Calculations with PBE+D3(BJ), carried out in GPAW, give the layer spacing, energy above the bulk and mean nearest-neighbour distance of the 10 sheets that contain zinc listed below.

```
crystal       form  layer spacing (Å)  energy above the bulk (J/m²)  mean nearest-neighbour distance (Å)
MgZnCl4   2 layers               5.90                          0.21                                2.478
Zn2PBr    2 layers               6.81                          0.32                                2.364
ZnPS3     2 layers               6.39                          0.33                                2.143
ZnPbTe2   3 layers               8.39                          0.33                                2.759
ZnPbTeSe  4 layers               7.96                          0.35                                2.692
MgZnAsCl  3 layers               6.64                          0.39                                2.464
Zn2NCl    3 layers               6.49                          0.39                                2.054
ZnSnSe2   2 layers               7.84                          0.40                                2.563
ZnSe      2 layers               5.34                          0.40                                2.514
Ta2ZnS4   2 layers              12.04                          0.58                                2.473
```

Ta2ZnS4 has the highest energy above the bulk in the table, 0.58 J/m², and MgZnCl4 the lowest energy above the bulk, 0.21 J/m². Comparing energy above the bulk with layer spacing across the table reveals no clear pattern.